Computed formation energy, mean nearest-neighbour distance and density for a set of crystals that contain aluminium

Calculations with PET-OMat-S in UPET provided the formation energy, mean nearest-neighbour distance and density of 9 crystals that contain aluminium, which are presented in the following table. Unlike the other columns, the mean atomic mass is not a result of the calculations but is obtained from the formula of each crystal. Calculations of this type leave open whether all of these crystals can be made. Several of them exist only on paper.

```
crystal     structure  formation energy (eV/atom)  mean nearest-neighbour distance (Å)  mean atomic mass (u)  density (g/cm³)
Sc4Al2InN7        R3m                      -1.367                               2.1933                  31.9            4.878
Al7As6P           R3m                      -0.497                               2.4588                  47.8            3.430
Al2InAs2P          Cm                      -0.422                               2.4560                  58.3            3.978
Al4SbAs3           Cm                      -0.376                               2.5037                  56.8            3.756
Al7Sb3AsP3         P1                      -0.372                               2.4637                  51.6            3.453
Al3Ni2Ag         P2/m                      -0.348                               2.4938                  51.0            6.191
AlCoIr2          P3m1                      -0.190                               2.5384                 117.6           14.432
AlCu3            Pmm2                      -0.158                               2.5619                  54.4            7.248
AlCo2Cu2         Imm2                      -0.087                               2.4933                  54.4            7.668
```

Crystals with a higher density tend to have a higher formation energy as well, although the trend is not without exceptions. An exception is Sc4Al2InN7. Its density (4.878 g/cm³) is higher than that of Al7Sb3AsP3 (3.453 g/cm³), yet its formation energy, -1.367 eV/atom, is lower than the -0.372 eV/atom of Al7Sb3AsP3. The highest density in the table belongs to AlCoIr2, with 14.432 g/cm³. At the other end of the range lies Al7As6P, with 3.430 g/cm³. The mean density is 3.654 g/cm³ for the 4 entries that contain arsenic and 8.083 g/cm³ for all other entries.